### Computed work function and density of states near the Fermi level in a set of films that contain copper

Listed here are 14 films that contain copper together with their work function and density of states near the Fermi level. The values were computed with revPBE in SIESTA. The crystal structures had been relaxed beforehand with a different method, PBEsol.

<table>
<tr><th>crystal</th><th>crystal structure</th><th>film</th><th>work function (eV)</th><th>DOS within 0.2 eV of the Fermi level (states/eV per atom)</th></tr>
<tr><td>In4CuAg(100)</td><td>I422</td><td>13.5 Å</td><td>3.679</td><td>0.4</td></tr>
<tr><td>Al4CuRh(100)</td><td>I422</td><td>12.0 Å</td><td>3.982</td><td>0.4</td></tr>
<tr><td>Ni2CuSi3(111)</td><td>–</td><td>12 Å, Cu at the surface</td><td>3.694</td><td>0.3</td></tr>
<tr><td>Cu2NCl(100)</td><td>C2</td><td>7.1 Å</td><td>5.342</td><td>0.5</td></tr>
<tr><td>MgCu3(11-20)</td><td>R-3m</td><td>4.1 Å</td><td>3.171</td><td>0.3</td></tr>
<tr><td>AlCu(10-10)</td><td>R-3m</td><td>4.8 Å</td><td>4.136</td><td>0.5</td></tr>
<tr><td>CoCuPt2(110)</td><td>Pmmm</td><td>8.6 Å</td><td>4.885</td><td>1.0</td></tr>
<tr><td>CoCu3Ag(010)</td><td>Imm2</td><td>3.6 Å</td><td>4.284</td><td>0.9</td></tr>
<tr><td>HfCuGe(001)</td><td>I4/mmm</td><td>6.7 Å</td><td>3.191</td><td>0.3</td></tr>
<tr><td>Ca2CuO3(010)</td><td>Immm</td><td>5.7 Å</td><td>3.214</td><td>0.4</td></tr>
<tr><td>Al2CuIr(10-10)</td><td>P6_3mc</td><td>3.6 Å</td><td>4.103</td><td>0.5</td></tr>
<tr><td>NiCu(100)</td><td>C2/m</td><td>4.0 Å</td><td>4.857</td><td>1.2</td></tr>
<tr><td>Cu2AgSn(100)</td><td>Pmn2_1</td><td>6.7 Å</td><td>4.330</td><td>0.4</td></tr>
<tr><td>CoCu2(110)</td><td>I4/mmm</td><td>6.9 Å</td><td>4.245</td><td>0.8</td></tr>
</table>

The largest work function in the table is that of Cu2NCl(100), at 5.342 eV, and the smallest is that of MgCu3(11-20), at 3.171 eV. In general, the work function is larger where the density of states near the Fermi level is higher. Against the tendency, Al2CuIr(10-10) shows a higher density of states near the Fermi level than Cu2AgSn(100) (0.5 states/eV per atom against 0.4 states/eV per atom) together with a smaller work function (4.103 eV against 4.330 eV).